The following table gives the density of states near the Fermi level and work function for 9 films with (100) faces that contain germanium. Every entry is the result of a WC calculation performed with GPAW. The atomic positions and cell shapes are those obtained by an earlier relaxation with PBE.

```
crystal        crystal structure                    film  DOS within 0.2 eV of the Fermi level (states/eV per atom)  work function (eV)
Rh3SiGe2(100)                  –  9 Å, Si at the surface                                                      0.606                4.92
Ni2SiGe(100)              Pmn2_1                  10.2 Å                                                      0.390                4.74
TiGe2(100)                  Fddd                   5.1 Å                                                      0.507                4.72
CoNiSiGe(100)               P2_1                   9.1 Å                                                      0.540                4.62
NbMnGe4(100)                   –  8 Å, Ge at the surface                                                      0.706                4.53
RhGe(100)                      –  9 Å, Ge at the surface                                                      0.671                4.71
Ti2SiGe(100)                C2/m                   8.9 Å                                                      0.706                3.76
NiIrSiGe(100)             Pmn2_1                   3.5 Å                                                      0.557                4.71
Rh3Ge2Sb(100)                  –  9 Å, Sb at the surface                                                      0.749                4.51
```

No crystal in the table exceeds Rh3Ge2Sb(100) in density of states near the Fermi level (0.749 states/eV per atom), and none falls below Ni2SiGe(100) (0.390 states/eV per atom). On the whole, crystals with a higher density of states near the Fermi level have a smaller work function, although there are exceptions. I note an exception in Rh3SiGe2(100) and TiGe2(100). Although Rh3SiGe2(100) has a higher density of states near the Fermi level (0.606 states/eV per atom) than TiGe2(100) (0.507 states/eV per atom), its work function of 4.92 eV is larger than the 4.72 eV found for TiGe2(100).